### Calculation results for point defects in crystals that contain oxygen, maximum atomic spin moment and gap between filled and empty levels

This table holds calculated maximum atomic spin moment and gap between filled and empty levels for 14 point defects in crystals that contain oxygen. The method was HSEsol, run in VASP 6.6.1. The geometries were not relaxed in these runs. They had been relaxed with PBEsol before.

```json
[
  {"crystal": "Ta3NbO10", "crystal structure": "Amm2", "defect": "Ta vacancy (site 1 of 3), cell of 27 atoms", "max. spin moment of an atom (μB)": 1.1, "gap between filled and empty levels (eV)": 0.539},
  {"crystal": "AlGaIn2O6", "crystal structure": "Cm", "defect": "Cd-doped, cell of 30 atoms", "max. spin moment of an atom (μB)": 0.3, "gap between filled and empty levels (eV)": 0.479},
  {"crystal": "BaTiO3", "crystal structure": "Pmm2", "defect": "16.7% C, +1.5% biaxial strain in the (100) plane", "max. spin moment of an atom (μB)": 0.8, "gap between filled and empty levels (eV)": 0.808},
  {"crystal": "SiGeN2O", "crystal structure": "P2_1", "defect": "12.5% S", "max. spin moment of an atom (μB)": 0.3, "gap between filled and empty levels (eV)": 1.455},
  {"crystal": "Sn3PbO8", "crystal structure": "Cmmm", "defect": "Sn vacancy (site 1 of 2), cell of 23 atoms", "max. spin moment of an atom (μB)": 0.7, "gap between filled and empty levels (eV)": 0.569},
  {"crystal": "TaNO", "crystal structure": "P2_1/c", "defect": "C-doped, cell of 24 atoms", "max. spin moment of an atom (μB)": 0.3, "gap between filled and empty levels (eV)": 0.871},
  {"crystal": "TaNbO5", "crystal structure": "Pmc2_1", "defect": "Mo-doped, cell of 28 atoms", "max. spin moment of an atom (μB)": 0.7, "gap between filled and empty levels (eV)": 1.069},
  {"crystal": "LaYTa2O8", "crystal structure": "P2", "defect": "Ta interstitial, cell of 25 atoms", "max. spin moment of an atom (μB)": 0.4, "gap between filled and empty levels (eV)": 0.941},
  {"crystal": "ZrHfO4", "crystal structure": "P2_1/m", "defect": "12.5% F", "max. spin moment of an atom (μB)": 0.4, "gap between filled and empty levels (eV)": 0.466},
  {"crystal": "NaV3O8", "crystal structure": "P2_1/m", "defect": "16.7% Hf", "max. spin moment of an atom (μB)": 0.7, "gap between filled and empty levels (eV)": 0.605},
  {"crystal": "Mg3ZnO4", "crystal structure": "R-3m", "defect": "N-doped, cell of 32 atoms", "max. spin moment of an atom (μB)": 0.5, "gap between filled and empty levels (eV)": 0.000},
  {"crystal": "Ta2O5", "crystal structure": "Pmmn", "defect": "25% Hf", "max. spin moment of an atom (μB)": 0.3, "gap between filled and empty levels (eV)": 0.000},
  {"crystal": "YNbO4", "crystal structure": "P2/c", "defect": "Nb vacancy, cell of 23 atoms", "max. spin moment of an atom (μB)": 0.8, "gap between filled and empty levels (eV)": 0.144},
  {"crystal": "TiSi2O6", "crystal structure": "C222", "defect": "Ti vacancy, cell of 35 atoms", "max. spin moment of an atom (μB)": 0.7, "gap between filled and empty levels (eV)": 2.445}
]
```

The gap between filled and empty levels and the maximum atomic spin moment are not clearly related here.